# Results for crystals that contain boron, minimum direct gaps

I calculated the minimum direct gaps of 13 crystals that contain boron with r2SCAN+rVV10 in VASP 6.6.1. The results are in the table. The crystal structures had been relaxed with PBE before these calculations. The mean atomic masses are taken from the formulas and were not calculated.

| crystal | structure | minimum direct gap (eV) | mean atomic mass (u) |
|---|---|---|---|
| GaBP2 | P-4m2 | 0.50 | 35.62 |
| GaB5P6 | Cm | 0.60 | 25.80 |
| Ga3B2P5 | R3m | 1.14 | 38.57 |
| Al2B3P5 | R3m | 1.63 | 24.13 |
| B3SbP2 | P3m1 | 1.69 | 36.02 |
| BSb | zinc blende | 2.71 | 66.28 |
| Ba3Mg2HgB3O9F3 | R3 | 3.17 | 42.60 |
| AlBN2 | Cm | 3.28 | 16.45 |
| Ba3CaMg2B3O9F3 | R3 | 4.40 | 34.96 |
| Ba3Mg2ZnB3O9F3 | R3 | 4.44 | 36.16 |
| LaBO3 | P2_1/m | 4.94 | 39.54 |
| Sr2MgB2O6 | C2/m | 5.19 | 28.83 |
| LiGeBO4 | I-4 | 5.49 | 22.05 |

The minimum direct gap is largest for LiGeBO4 (5.49 eV) and smallest for GaBP2 (0.50 eV). The minimum direct gap does not follow the mean atomic mass in any clear way in this set. For the 5 crystals that contain phosphorus, the minimum direct gap averages 1.11 eV. The remaining crystals average 4.20 eV. With mean atomic masses of 35.62 u and 36.16 u, GaBP2 and Ba3Mg2ZnB3O9F3 are close in mean atomic mass, yet their minimum direct gaps of 0.50 eV and 4.44 eV are not.